The numbers below are calculated, not measured. They give longitudinal speed of sound and lattice parameter c for 10 crystals of the NiAs type, from LDA runs in SIESTA. The mean atomic mass only depends on the formula. It isn't one of the calculated values.

```
crystal,longitudinal speed of sound (km/s),mean atomic mass (u),c (Å)
AuSn,3.4,157.8,5.5268
InTe,3.5,121.2,7.5306
SnSe,3.6,98.8,7.4904
CdSe,3.8,95.7,6.5393
SnS,4.1,75.4,7.2854
PdTe,4.1,117.0,5.5615
GeSe,4.4,75.8,6.9285
WN,5.9,98.9,5.6095
HfN,6.1,96.2,5.3574
NbS,7.2,62.5,6.5667
```

The highest longitudinal speed of sound in the table belongs to NbS (7.2 km/s). The lowest belongs to AuSn (3.4 km/s). Crystals with a higher mean atomic mass mostly have a lower longitudinal speed of sound. It's a tendency, not a rule.

Compare WN with CdSe. WN has a higher mean atomic mass (98.9 u against 95.7 u). Its longitudinal speed of sound, though, is higher: 5.9 km/s against 3.8 km/s. SnSe and WN have nearly the same mean atomic mass, 98.8 u and 98.9 u. Their longitudinal speeds of sound differ clearly: 3.6 km/s against 5.9 km/s.